Volume per atom, formation energy and density for a set of crystals of space group Pmm2 that contain nitrogen

Listed: volume per atom, formation energy and density of 7 crystals of space group Pmm2 that contain nitrogen, computed with r2SCAN in VASP. Mean atomic masses are taken from the formulas, not from the calculations.

| crystal | volume per atom (Å³) | mean atomic mass (u) | formation energy (eV/atom) | density (g/cm³) |
|---|---|---|---|---|
| ZrHfMo2N4 | 10.9 | 65 | -1.20 | 9.898 |
| TiNb4VN6 | 10.2 | 46 | -1.29 | 7.490 |
| TaNbCN | 11.2 | 75 | -0.85 | 11.151 |
| YSc2AlN4 | 11.6 | 33 | -1.78 | 4.667 |
| Nb3VCN3 | 10.4 | 48 | -1.04 | 7.642 |
| ZrHfNb2N4 | 11.2 | 64 | -1.62 | 9.474 |
| AlAsPN | 15.6 | 37 | -0.16 | 3.905 |

Of all entries, TaNbCN has the highest density (11.151 g/cm³) and AlAsPN the lowest (3.905 g/cm³). Where the density is higher, the mean atomic mass is usually higher as well. Against this trend, the mean atomic mass of YSc2AlN4 (33 u) is lower than that of AlAsPN (37 u), even though the density of YSc2AlN4 (4.667 g/cm³) is higher than that of AlAsPN (3.905 g/cm³). Volume per atom: 15.6 Å³ for AlAsPN, 11.6 Å³ for YSc2AlN4. This accounts for the lower density of AlAsPN, even though its atoms are heavier, because density is mean atomic mass divided by volume per atom.